I used VASP with PBE+D3(BJ) to calculate the distance to the site's neighbours and density of states near the Fermi level of 10 point defects in crystals that contain tin. The table collects the results.

```
crystal    crystal structure                                           defect  mean distance to neighbours (Å)  DOS within 0.4 eV of the Fermi level (states/eV per atom)
TiSnTe4                 P3m1                       Ga-doped, cell of 24 atoms                             2.80                                                      0.582
NbSnSeS3                P3m1                                         16.7% Cl                             2.62                                                      0.383
ReSnS4                 P-6m2                       Sb-doped, cell of 24 atoms                             2.79                                                      0.344
WSnSe4                 P-6m2                       Bi-doped, cell of 24 atoms                             2.83                                                      0.342
NbSnS4                 P-3m1                                         6.25% Sb                             2.85                                                      0.312
TiSnSe4                P-3m1                       Br-doped, cell of 24 atoms                             2.72                                                      0.307
ReMoSn2S8               Pmm2                       Zr-doped, cell of 24 atoms                             2.58                                                      0.300
SnO                   P4/nmm   25% N, +1.6% biaxial strain in the (001) plane                             2.19                                                      0.215
Pt2SnSe6               P-3m1                       As-doped, cell of 36 atoms                             2.68                                                      0.212
ZrSnSe2S2               P2/m  12.5% Cl, +3% biaxial strain in the (100) plane                             2.82                                                      0.175
```

Sorting the crystals by distance to the site's neighbours does not bring their density of states near the Fermi level into any recognisable order. With a distance to the site's neighbours of 2.80 Å for Ga-doped TiSnTe4 and 2.79 Å for Sb-doped ReSnS4, the two are close in distance to the site's neighbours. Their density of states near the Fermi level, however, is 0.582 states/eV per atom and 0.344 states/eV per atom. No crystal here has a density of states near the Fermi level above that of Ga-doped TiSnTe4 (0.582 states/eV per atom) or below that of ZrSnSe2S2 with 12.5% Cl (0.175 states/eV per atom).